This table holds calculated values of the density of states near the Fermi level and substitution energy for 14 point defects in crystals that contain zirconium, obtained with PBEsol in CP2K.

```
crystal     crystal structure                                                                defect  DOS within 0.4 eV of the Fermi level (states/eV per atom)  substitution energy (eV)
ZrMo2             cubic Laves                                            Ta-doped, cell of 24 atoms                                                       0.62                     0.019
ZrVN2                   P-3m1  Ta-doped, −4.5% biaxial strain in the (0001) plane, cell of 36 atoms                                                       0.51                     0.022
MgZrSb2                  R-3m                                            Sn-doped, cell of 28 atoms                                                       0.50                     0.871
ZrTiTe2N                    –                                     Hf-doped, sheet, cell of 35 atoms                                                       0.44                     0.098
Zr2InN               P6_3/mmc                                            Ge-doped, cell of 32 atoms                                                       0.39                    -0.193
ZrTa2C3                 P-3m1                                            Mn-doped, cell of 24 atoms                                                       0.34                     3.503
ZrHfN2                 P4/nmm                                            Cl-doped, cell of 32 atoms                                                       0.33                     4.880
ZrTiSi2Ge2                 C2                                            As-doped, cell of 36 atoms                                                       0.32                    -0.288
ZrAs                 P6_3/mmc                                             P-doped, cell of 32 atoms                                                       0.31                    -0.919
ZrHfSbAs               P6_3mc                                            Ta-doped, cell of 32 atoms                                                       0.29                     2.046
ZrHfCN                    R3m                                             P-doped, cell of 32 atoms                                                       0.25                     3.289
ZrTaC2                  P-3m1                                            Hf-doped, cell of 36 atoms                                                       0.24                    -0.378
Zr3VC4                  Pm-3m                                            Sc-doped, cell of 32 atoms                                                       0.22                    -1.958
Zr4C3N                   R-3m                                             B-doped, cell of 32 atoms                                                       0.18                     0.988
```

The density of states near the Fermi level is highest for Ta-doped ZrMo2, at 0.62 states/eV per atom, and lowest for B-doped Zr4C3N, at 0.18 states/eV per atom. The table shows no clear relation between the density of states near the Fermi level and the substitution energy. Averaged over the 5 crystals that contain carbon, the density of states near the Fermi level is 0.25 states/eV per atom, compared with 0.41 states/eV per atom for the rest.